Below are lattice parameter c, band gap and mean nearest-neighbour distance of 10 crystals of space group Cm that contain arsenic. None of the values is measured. They were computed in the unnamed plane-wave code with HSE06. Mean atomic mass is derived from the formula. It is not an output of the calculations.

| crystal | c (Å) | band gap (eV) | mean atomic mass (u) | mean nearest-neighbour distance (Å) |
|---|---|---|---|---|
| Y5ScAs3Te3 | 7.3904 | 0.000 | 91 | 2.868 |
| YScAsTe | 7.2483 | 0.000 | 84 | 2.807 |
| Al5In3Sb4As4 | 8.7108 | 0.717 | 79 | 2.550 |
| Al5Ga3Sb4As4 | 8.4754 | 0.703 | 71 | 2.525 |
| Zn3Al3Sb2AsSe3 | 7.1400 | 1.410 | 69 | 2.486 |
| Zn3Al3SbAs2Se3 | 7.0511 | 1.875 | 65 | 2.462 |
| Ga3BAs3N | 6.4178 | 0.000 | 57 | 2.039 |
| Ga2AsN | 5.8411 | 1.278 | 57 | 2.088 |
| Al5Ga3As4P4 | 8.0228 | 1.091 | 48 | 2.361 |
| AlB2SbAsP | 6.3069 | 0.986 | 46 | 2.144 |

The trend is positive. A larger lattice parameter c usually comes with a larger mean nearest-neighbour distance. Compare Al5In3Sb4As4 with Y5ScAs3Te3. The lattice parameter c of Al5In3Sb4As4 is larger, at 8.7108 Å against 7.3904 Å. The mean nearest-neighbour distance of Al5In3Sb4As4 is smaller, at 2.550 Å against 2.868 Å. This breaks the trend. Split the table by whether the crystals contain aluminium. The 6 that do average 7.6178 Å in lattice parameter c. The rest average 6.7244 Å. No crystal here exceeds Al5In3Sb4As4 in lattice parameter c, at 8.7108 Å. None falls below Ga2AsN, at 5.8411 Å.